The table lists the mean nearest-neighbour distance, density and transverse speed of sound of 13 crystals of three elements, calculated with SevenNet-0 in SevenNet.

| crystal | structure | mean nearest-neighbour distance (Å) | density (g/cm³) | transverse speed of sound (km/s) |
|---|---|---|---|---|
| WMoN2 | Pmm2 | 2.1828 | 12.3 | 2.710 |
| Cu2AgAu | Pmm2 | 2.7064 | 11.8 | 1.473 |
| ZrHf3O8 | P1 | 2.0886 | 8.9 | 3.134 |
| VMn2Sn | Heusler | 2.6114 | 8.5 | 2.682 |
| ScHfC2 | R-3m | 2.3273 | 8.0 | 3.947 |
| Nb6AlIn | Pm-3 | 2.6366 | 7.9 | 2.485 |
| Zr2CO | R-3m | 2.3113 | 6.9 | 3.441 |
| La2CuS4 | I4/mmm | 2.5683 | 5.1 | 2.273 |
| Ti3NbSi8 | Amm2 | 2.5125 | 4.4 | 3.131 |
| Sc3C2Br | P-3m1 | 2.3825 | 4.2 | 3.339 |
| Ti2AlO5 | Cmcm | 1.8953 | 3.8 | 3.968 |
| AlInS3 | P6_3/mmc | 2.4415 | 3.7 | 2.425 |
| Ti2N2O | Cmc2_1 | 1.8667 | 2.8 | 2.921 |

- The mean nearest-neighbour distance and the transverse speed of sound tend to move in opposite directions: a larger mean nearest-neighbour distance usually comes with a lower transverse speed of sound.
- ScHfC2 and Ti2N2O go against this tendency. ScHfC2 has the larger mean nearest-neighbour distance (2.3273 Å against 1.8667 Å), yet its transverse speed of sound is higher: 3.947 km/s against 2.921 km/s.
- Also compare Sc3C2Br with WMoN2. Although the mean nearest-neighbour distance of Sc3C2Br is larger (2.3825 Å versus 2.1828 Å), its transverse speed of sound is higher (3.339 km/s versus 2.710 km/s).
- Ti2AlO5 has the highest transverse speed of sound in the table, 3.968 km/s, and Cu2AgAu has the lowest transverse speed of sound, 1.473 km/s.
- The mean transverse speed of sound is 3.576 km/s among the 3 crystals that contain carbon and 2.720 km/s among the rest.
- The mean nearest-neighbour distance hardly separates Ti2AlO5 (1.8953 Å) from Ti2N2O (1.8667 Å). Their transverse speeds of sound, 3.968 km/s and 2.921 km/s, are clearly apart.